For 19 crystals that contain silver, the volume per atom, maximum zone-centre phonon frequency without LO shift and shear modulus were calculated with MACE-MPA-0, using MACE 0.3.16. The results are given in the table below.

| crystal | structure | volume per atom (Å³) | max. phonon at Γ, no LO shift (cm⁻¹) | shear modulus (GPa) |
|---|---|---|---|---|
| Ag12Sn3Sb | Pmm2 | 19.62 | 130 | 18.42 |
| NiAg2Sn | F-43m | 17.08 | 149 | 17.06 |
| TlAgSe2 | P3m1 | 30.28 | 154 | 8.05 |
| Zn2AgAu | P4/mmm | 16.08 | 154 | 18.86 |
| NiCuAg4Sn2 | Pmm2 | 17.46 | 160 | 18.39 |
| CoAg2Sn | F-43m | 16.88 | 160 | 15.87 |
| SrZrGa2Ag2 | Imm2 | 21.90 | 186 | 33.36 |
| AlAg6As | Pmm2 | 17.73 | 196 | 19.36 |
| TiCu2AgMo | I4mm | 14.91 | 207 | 38.56 |
| FeAg | P4/mmm | 15.05 | 211 | 49.51 |
| Cu2Ag3 | P4/nmm | 15.66 | 212 | 27.87 |
| CuAgGeSe3 | Cm | 24.28 | 244 | 15.26 |
| Al6Ag | C2/m | 16.67 | 260 | 20.47 |
| Al2CuAgTe4 | I-42m | 29.88 | 295 | 17.05 |
| In3AgP2Se2 | P-4m2 | 27.83 | 312 | 17.37 |
| LiGa2Ag | P2/m | 16.46 | 314 | 17.09 |
| Al3CoAg | P3m1 | 15.48 | 360 | 63.88 |
| TaNbAg2S6 | Pmc2_1 | 23.93 | 423 | 11.89 |
| Ag2O | Pn-3m | 18.82 | 479 | 3.51 |

The shear modulus is highest for Al3CoAg, at 63.88 GPa, and lowest for Ag2O, at 3.51 GPa. In most cases, the crystals with a larger volume per atom are those with a lower shear modulus. The tendency does not hold for every pair. For SrZrGa2Ag2, the volume per atom is larger than for LiGa2Ag (21.90 Å³ and 16.46 Å³), but the shear modulus is higher (33.36 GPa and 17.09 GPa).